The table lists the lattice parameter b and mean nearest-neighbour distance of 8 crystals of space group Pmn2_1 that contain arsenic, as calculated with PBEsol in SIESTA 5.4.2. The mean atomic mass follows from the composition and is therefore not a calculated result.

| crystal | mean atomic mass (u) | b (Å) | mean nearest-neighbour distance (Å) |
|---|---|---|---|
| Ga2SbAs | 84.03 | 8.41 | 2.515 |
| Ga6BiSbAs4 | 87.40 | 8.34 | 2.523 |
| Ga2InSbAsP | 80.32 | 8.32 | 2.491 |
| Ga2AsP | 61.34 | 7.90 | 2.392 |
| Ga2AsN | 57.09 | 7.36 | 2.083 |
| GaInAs2 | 83.60 | 7.26 | 2.515 |
| GaAlAs2 | 61.64 | 6.96 | 2.464 |
| RuAsN | 63.33 | 5.60 | 1.988 |

The largest lattice parameter b in the table is found for Ga2SbAs (8.41 Å), the smallest for RuAsN (5.60 Å). As a rule, crystals whose mean nearest-neighbour distance is larger also have a larger lattice parameter b.

An exception is formed by GaInAs2 and Ga2AsP: GaInAs2 has the larger mean nearest-neighbour distance (2.515 Å against 2.392 Å), yet its lattice parameter b is smaller (7.26 Å against 7.90 Å). Averaged over the 3 crystals that contain antimony, the lattice parameter b is 8.36 Å, compared with 7.02 Å for the rest of the table.